The following table gives calculated values for the density of states near the Fermi level, distance to the site's neighbours and change in volume per atom of 9 point defects in crystals that contain germanium. The calculations were carried out in VASP with PBEsol.

| crystal | crystal structure | defect | DOS within 0.4 eV of the Fermi level (states/eV per atom) | mean distance to neighbours (Å) | change in volume (%) |
|---|---|---|---|---|---|
| Si5Ge2C3 | I-4m2 | 20% In | 0.2 | 2.19 | 7.17 |
| TiTaSi2Ge2 | C2 | 12.5% In | 0.3 | 2.81 | 2.65 |
| Si2GeC | P3m1 | 25% B | 0.2 | 2.02 | 2.40 |
| HfTiSi3Ge | Cm | Mg-doped, cell of 24 atoms | 0.3 | 2.73 | 1.72 |
| HfTiGe2 | Amm2 | 25% Zr | 0.5 | 2.96 | 0.26 |
| Ru5Si4Ge | R-3m | 8.33% Al | 0.2 | 2.56 | 0.14 |
| LaPd2Ge2 | I4/mmm | 10% Ga | 0.6 | 2.51 | 0.02 |
| BeGeAsP | R3m | 14.3% S | 0.1 | 2.20 | -0.58 |
| Ge5Sn3 | P-43m | 8.33% C | 0.1 | 2.08 | -5.01 |

There is a general tendency for the density of states near the Fermi level to be higher where the distance to the site's neighbours is larger. The trend does not hold for TiTaSi2Ge2 with 12.5% In and LaPd2Ge2 with 10% Ga. Although the distance to the site's neighbours of TiTaSi2Ge2 with 12.5% In is larger (2.81 Å compared with 2.51 Å), its density of states near the Fermi level of 0.3 states/eV per atom is lower than the 0.6 states/eV per atom of LaPd2Ge2 with 10% Ga.

One more exception can be observed. Here BeGeAsP with 14.3% S shows a larger distance to the site's neighbours than Si2GeC with 25% B, with 2.20 Å against 2.02 Å, while the density of states near the Fermi level of BeGeAsP with 14.3% S (0.1 states/eV per atom) is lower than that of Si2GeC with 25% B (0.2 states/eV per atom). Of the crystals in the table, HfTiGe2 with 25% Zr has the largest distance to the site's neighbours, 2.96 Å, and Si2GeC with 25% B has the smallest, 2.02 Å. Of the crystals in the table, 3 contain titanium. Their mean distance to the site's neighbours is 2.83 Å, whereas the remaining crystals have a mean of 2.26 Å.